### The band gap and electron affinity of sheets that contain oxygen

We look at the band gap and electron affinity of 12 sheets that contain oxygen. The numbers are calculated, not measured. The method is LDA, and the program is CP2K 2026.2.

\begin{tabular}{lrrr}
\hline
crystal & form & band gap (eV) & electron affinity (eV) \\
\hline
AlClO & 3 layers & 5.8 & 2.062 \\
YBrO & single layer & 4.7 & 2.889 \\
Ge3Sb2O9 & 2 layers & 3.5 & 2.255 \\
CdMoSeO6 & single layer & 3.1 & 5.587 \\
CdBiClO2 & single layer & 3.1 & 3.869 \\
Si2CO2 & 3 layers & 2.7 & 4.939 \\
GeO & single layer & 2.1 & 3.490 \\
BiSbBr2O2 & single layer & 1.7 & 5.471 \\
TiGeO3 & single layer & 1.6 & 4.127 \\
SbBrO & single layer & 1.6 & 5.514 \\
MoO3 & single layer & 1.2 & 7.507 \\
Tl2O & 2 layers & 0.7 & 4.346 \\
\hline
\end{tabular}

AlClO has the largest band gap here, 5.8 eV. Tl2O has the smallest, 0.7 eV. Look at the band gap and the electron affinity side by side. Where the band gap is larger, the electron affinity is mostly smaller. Compare CdMoSeO6 with TiGeO3. The band gap of CdMoSeO6 is larger, 3.1 eV against 1.6 eV. But the electron affinity of CdMoSeO6 is larger, 5.587 eV against 4.127 eV.